# Effective electron mass, band gap and density of crystals of space group Cm

The table below gives effective electron mass, band gap and density for 12 crystals of space group Cm. All values were obtained from PBEsol calculations carried out in Quantum ESPRESSO.

```
crystal        electron mass (mₑ)  band gap (eV)  density (g/cm³)
Sc2SiGeO7                    2.20            4.5              3.8
GaAl3N4                      0.27            3.5              4.0
ZrTi3O8                      0.67            2.3              4.2
Li7AgO4                      0.64            2.1              3.3
Mg3CdTe4                     0.15            1.7              4.3
Y2AlGa3N6                    0.29            1.7              5.3
Al3Ga2InAs3P3                0.11            1.2              4.1
NbVMoO8                      1.04            1.0              4.2
ScGaIn4N6                    0.15            0.9              6.3
YGaIn4N6                     0.11            0.6              6.5
Y2Sc3InN6                    0.34            0.6              5.7
AlGaInAs3                    0.04            0.5              4.9
```

The density ranges from 3.3 g/cm³ for Li7AgO4 to 6.5 g/cm³ for YGaIn4N6. A larger band gap is mostly accompanied by a lower density in this set, though not in every case. An example that departs from the trend is ScGaIn4N6. Its band gap of 0.9 eV lies above the 0.5 eV of AlGaInAs3, yet its density is higher: 6.3 g/cm³ against 4.9 g/cm³. The same kind of deviation appears for Y2AlGa3N6 relative to NbVMoO8, since Y2AlGa3N6 combines a larger band gap (1.7 eV, compared with 1.0 eV) with a higher density (5.3 g/cm³, compared with 4.2 g/cm³).